Computed formation energy, maximum zone-centre phonon frequency without LO shift and minimum optical phonon frequency for crystals that contain indium

The formation energy, maximum zone-centre phonon frequency without LO shift and minimum optical phonon frequency given here for 13 crystals that contain indium are results of PBE calculations run in VASP.

```
crystal	structure	formation energy (eV/atom)	max. phonon at Γ, no LO shift (cm⁻¹)	min. optical phonon at Γ (cm⁻¹)
Na2InAuP2	P-4m2	-0.235	268.4	-90.5
In5PS4Cl2	Amm2	-0.472	502.3	-37.2
AlInBiAs	Pm	-0.103	303.1	27.0
Al2GaInSb4	P-4m2	-0.142	314.4	41.3
GaInCu2O4	Pmma	-1.208	693.1	41.3
InCdSn2	Heusler	0.086	80.8	53.0
AlInSe3	R32	-0.604	276.0	56.2
Al5InAs6	P31m	-0.438	348.4	61.7
Al2InAs2P	Imm2	-0.428	413.5	76.5
Sc3InN4	Pmmm	-1.322	578.4	119.9
ScInN2	C2/m	-0.755	568.8	120.5
Li2ScInO4	I-4m2	-2.345	562.8	120.6
Al2GaInN4	P-42m	-0.732	653.1	152.1
```

Crystals with a higher maximum zone-centre phonon frequency without LO shift tend to have a lower formation energy. Al2InAs2P has a higher maximum zone-centre phonon frequency without LO shift than AlInSe3, 413.5 cm⁻¹ against 276.0 cm⁻¹. Its formation energy is nevertheless higher, -0.428 eV/atom against -0.604 eV/atom. Among these crystals, the formation energy is highest for InCdSn2 (0.086 eV/atom) and lowest for Li2ScInO4 (-2.345 eV/atom). In the table of phonon frequencies, imaginary modes are listed as negative numbers. Such modes indicate that the structure is unstable in the given form. Whether all of these crystals can be made is not shown by the calculations. Some exist only on paper.